The table we put together listed the density of states near the Fermi level and maximum atomic spin moment of 13 point defects in crystals that contain niobium, all calculated with r2SCAN in the unnamed code. Before any of this, the crystal structures had been relaxed with PBEsol.

```
crystal    crystal structure                                            defect  DOS within 0.4 eV of the Fermi level (states/eV per atom)  max. spin moment of an atom (μB)
NbVIr2O8                Pmmm                         N-doped, cell of 24 atoms                                                        0.4                              0.87
NbVO4                   Imm2                  O interstitial, cell of 25 atoms                                                        0.2                              1.14
NbV3O8                  C2/m                         W-doped, cell of 48 atoms                                                        0.4                              1.16
NbVAs2Cl2               P2/m                        Ru-doped, cell of 24 atoms                                                        0.4                              1.60
TiNbCo4                F-43m               Co-on-Nb antisite, cell of 24 atoms                                                        1.1                              1.78
Nb4VSe8             P6_3/mmc  V-on-Nb antisite (site 2 of 2), cell of 26 atoms                                                        0.3                              1.79
NbV2Te6                 C2/m                  V interstitial, cell of 28 atoms                                                        0.6                              1.95
NbMnC                   Pnc2                         N-doped, cell of 24 atoms                                                        0.5                              2.57
TiNbCN                   R3m                        Mn-doped, cell of 28 atoms                                                        0.4                              2.57
Nb3CrS6               P6_322        Nb vacancy (site 1 of 2), cell of 39 atoms                                                        0.2                              2.66
NbNi3                   Pmmn                        Fe-doped, cell of 32 atoms                                                        0.7                              3.23
Ba2NbFeO6             P4/mmm                      Ba vacancy, cell of 29 atoms                                                        0.1                              3.45
NbCoCu                  Imma                                            25% Mn                                                        0.9                              3.63
```

The densities of states near the Fermi level and maximum atomic spin moments in the table did not line up in any clear way. Looking down the maximum atomic spin moment column, NbCoCu with 25% Mn came out on top with 3.63 μB, while N-doped NbVIr2O8 was at the other end with 0.87 μB. Among the 6 crystals that contain vanadium, the average maximum atomic spin moment was 1.42 μB, against 2.84 μB among all the others.